**Computed values of density and elastic constant C12 for crystals that contain gallium**

For 9 crystals that contain gallium, the density and elastic constant C12 were calculated with PET-MAD-S 1.6, using UPET, and the results are collected in the following table.

```
crystal	structure	density (g/cm³)	C12 (GPa)
KGaF4	I-4m2	3.26	20
BaNaGa3P4	P-43m	3.50	38
RbGaCuAs2	P-4m2	4.62	17
CaScGaN2	R3m	4.32	61
Zn4GaInOs2	R-3m	11.71	136
Al2GaInSe6	P-3m1	4.85	39
GaInBiSb	R3m	6.36	25
GaNi	CsCl type	8.94	139
Ga3Ir4Si	Im-3m	15.31	203
```

The highest elastic constant C12 in the table is found for Ga3Ir4Si, at 203 GPa, and the lowest elastic constant C12 for RbGaCuAs2, at 17 GPa. A tendency can be seen in the table: where the density is higher, the elastic constant C12 is usually higher too. The trend does not hold for GaInBiSb and CaScGaN2: although GaInBiSb has the higher density of the two (6.36 g/cm³ against 4.32 g/cm³), its elastic constant C12 of 25 GPa is lower than the 61 GPa of CaScGaN2. A further exception is given by RbGaCuAs2 and BaNaGa3P4: RbGaCuAs2 has the higher density (4.62 g/cm³ against 3.50 g/cm³), yet its elastic constant C12 of 17 GPa is lower than the 38 GPa found for BaNaGa3P4.